### Calculated density and volume per atom for crystals of space group I4/mmm that contain nitrogen

Calculated with PBEsol in Quantum ESPRESSO, the density and volume per atom of 11 crystals of space group I4/mmm that contain nitrogen are collected in the table below.

<table>
<tr><th>crystal</th><th>density (g/cm³)</th><th>volume per atom (Å³)</th></tr>
<tr><td>CrN</td><td>6.5</td><td>8.437</td></tr>
<tr><td>ZrNb2CN2</td><td>7.9</td><td>11.152</td></tr>
<tr><td>CuPb2N2</td><td>10.2</td><td>16.450</td></tr>
<tr><td>Hf2Ti3N5</td><td>9.2</td><td>10.265</td></tr>
<tr><td>Ti5C2N3</td><td>5.3</td><td>9.516</td></tr>
<tr><td>Ti4NbN5</td><td>6.2</td><td>9.567</td></tr>
<tr><td>Zr2Ti3N5</td><td>6.3</td><td>10.432</td></tr>
<tr><td>YGaIn2N4</td><td>7.5</td><td>12.324</td></tr>
<tr><td>HfTi6N7</td><td>6.9</td><td>9.663</td></tr>
<tr><td>Ti3Nb2N5</td><td>6.8</td><td>9.815</td></tr>
<tr><td>MgN2</td><td>3.0</td><td>9.795</td></tr>
</table>

In most cases, the crystals whose density is higher also have a larger volume per atom. One exception is CrN: its density is higher than that of MgN2 (6.5 g/cm³ against 3.0 g/cm³), yet its volume per atom is smaller (8.437 Å³ against 9.795 Å³).

HfTi6N7 and Zr2Ti3N5 also run against the trend. With 6.9 g/cm³ against 6.3 g/cm³, HfTi6N7 has the higher density, but its volume per atom of 9.663 Å³ is smaller than the 10.432 Å³ found for Zr2Ti3N5. Throughout, the density is taken as the mean atomic mass divided by the volume per atom, with masses in u, volumes in Å³, and a factor of 1.6605 for conversion to g/cm³. Of all entries, CuPb2N2 has the largest volume per atom, at 16.450 Å³, and CrN the smallest, at 8.437 Å³.